# Crystals that contain palladium: elastic constant C33, volume per atom and shear modulus

For 9 crystals that contain palladium, the table gives the elastic constant C33, volume per atom and shear modulus as calculated with MACE-MPA-0 in MACE.

```
crystal     structure  C33 (GPa)  volume per atom (Å³)  shear modulus (GPa)
PdS          P4_2/mmc     226.39                 19.34                   22
CoPdIr2Si8       R-3m     247.80                 15.13                   31
MnFe2Pd9       P4/mmm     214.85                 15.00                   71
ZnCo3Au3Pd       P4mm     195.30                 14.64                   56
FePd          WC type     310.66                 14.11                   60
Ni2Pd2Rh3         R3m     368.67                 13.72                   96
Co8Pd3Ir3        P3m1     356.93                 12.88                   99
FeNi3Pd2         P4mm     216.75                 12.73                   75
CoNi2Pd          P3m1     324.92                 12.25                   81
```

Most crystals that have a higher shear modulus show a smaller volume per atom. One departure is seen for Ni2Pd2Rh3, whose shear modulus of 96 GPa is higher than the 75 GPa of FeNi3Pd2, while its volume per atom of 13.72 Å³ is larger than the 12.73 Å³ of FeNi3Pd2. A further case is Co8Pd3Ir3, which has a higher shear modulus than CoNi2Pd (99 GPa and 81 GPa) but a volume per atom that is larger than the one for CoNi2Pd (12.88 Å³ versus 12.25 Å³). At the top of the range for volume per atom stands PdS with 19.34 Å³. At the bottom stands CoNi2Pd with 12.25 Å³. Averaging the volume per atom gives 12.90 Å³ over the 3 crystals that contain nickel and 15.18 Å³ over the others.